### Point defects in crystals that contain sulfur, calculated defect formation energy and maximum shift of a host atom

For 10 point defects in crystals that contain sulfur, defect formation energy and maximum shift of a host atom were calculated with PET-OMAD-S+D3(BJ) using UPET 0.3.1. The results are tabulated below.

```
crystal,crystal structure,defect,defect formation energy (eV),max. shift of a host atom (Å)
WS2,P6_3/mmc,"Li interstitial, cell of 25 atoms",-1.248,0.932
W2Se3S,P3m1,"Li interstitial, cell of 25 atoms",-0.997,0.960
GeSnSeS3,C2/m,"Cu interstitial, cell of 25 atoms",-0.273,0.130
WMoSe2S2,P3m1,"W-on-Mo antisite, cell of 24 atoms",0.268,0.006
In4TeSeS2,P3m1,"Cu interstitial, −1.5% biaxial strain in the (0001) plane, cell of 33 atoms",0.984,0.419
Zn4TeSe2S,Pm,"S interstitial, cell of 33 atoms",1.169,0.993
Zn3Te2S,P3m1,"Te vacancy (site 3 of 4), cell of 35 atoms",2.661,0.759
Zn5Te2S3,C2,"Te vacancy, cell of 39 atoms",3.042,0.943
Zn2SeS,P3m1,"Zn vacancy (next to 1 S and 3 Se), cell of 35 atoms",3.209,0.241
WMoSeS3,P3m1,"S vacancy (site 2 of 3), cell of 23 atoms",3.642,0.033
```

The defect formation energy is highest for the S vacancy in WMoSeS3, at 3.642 eV, and lowest for the Li interstitial in WS2, at −1.248 eV. The defect formation energy varies without clear regard to the maximum shift of a host atom. The mean defect formation energy is 2.520 eV for the 4 crystals that contain zinc and 0.396 eV for the remainder. With almost equal maximum shift of a host atom, 0.960 Å for the Li interstitial in W2Se3S and 0.943 Å for the Te vacancy in Zn5Te2S3, the two differ clearly in defect formation energy: −0.997 eV against 3.042 eV.